Below are calculated values of the minimum optical phonon frequency and volume per atom for 11 crystals that contain cadmium. The method is PBEsol, and the program is the unnamed code.

| crystal | min. optical phonon at Γ (cm⁻¹) | volume per atom (Å³) |
|---|---|---|
| MgCdHg3Te5 (Imm2) | 20.2 | 34.2 |
| K2SrCdSb2 (Pmc2_1) | 48.0 | 32.7 |
| Cd4Te2SeS (Pm) | 24.1 | 30.1 |
| Cd3TeSe2 (P3m1) | 26.9 | 30.1 |
| Cd2Hg2TeSe3 (Pm) | 16.0 | 29.9 |
| AlCd2AgSe4 (I-42m) | 33.0 | 26.0 |
| ZnCd3S4 (I-42m) | 57.8 | 23.2 |
| CaCdBiF (P4/nmm) | 48.0 | 22.1 |
| CdSiP2 (I-42d) | 63.9 | 20.9 |
| CaCd3O4 (Pm-3m) | 96.8 | 13.0 |
| VCdO3 (P4mm) | 97.2 | 11.9 |

Most crystals with a higher minimum optical phonon frequency have a smaller volume per atom. The rule is not strict. Compare K2SrCdSb2 with Cd2Hg2TeSe3. The minimum optical phonon frequency is higher for K2SrCdSb2 (48.0 cm⁻¹) than for Cd2Hg2TeSe3 (16.0 cm⁻¹). Still, the volume per atom of K2SrCdSb2 is larger, at 32.7 Å³ against 29.9 Å³. The volume per atom is largest for MgCdHg3Te5, with 34.2 Å³. It is smallest for VCdO3, with 11.9 Å³.